**Table: lattice parameter a and basal-plane product of resistivity and mean free path, crystals of space group R3m that contain carbon**

For each of 9 crystals of space group R3m that contain carbon, the lattice parameter a and basal-plane product of resistivity and mean free path were calculated with PBEsol, using the unnamed code, and are entered in the table. Bear in mind that some of these crystals exist only on paper. Calculations like these do not show whether they can be made.

| crystal | a (Å) | basal-plane product of resistivity and mean free path (×10⁻¹⁶ Ω m²) |
|---|---|---|
| Hf2CO | 3.5110 | 18.589 |
| TiTaVC2 | 3.0317 | 17.232 |
| ZrNbMoC2 | 3.1764 | 16.914 |
| NbSiC2 | 3.1847 | 14.759 |
| TiMoC | 3.0199 | 13.996 |
| TiTaC | 3.0840 | 11.703 |
| TiWMoC2 | 3.0019 | 10.633 |
| HfWMoC2 | 3.1269 | 9.140 |
| VMoC2 | 3.2064 | 8.837 |

Hf2CO has the largest basal-plane product of resistivity and mean free path, at 18.589 ×10⁻¹⁶ Ω m². VMoC2 has the smallest, at 8.837 ×10⁻¹⁶ Ω m². No clear trend links the lattice parameter a to the basal-plane product of resistivity and mean free path here. Taking only the 5 crystals that contain molybdenum gives a mean basal-plane product of resistivity and mean free path of 11.904 ×10⁻¹⁶ Ω m². All other entries give 15.571 ×10⁻¹⁶ Ω m².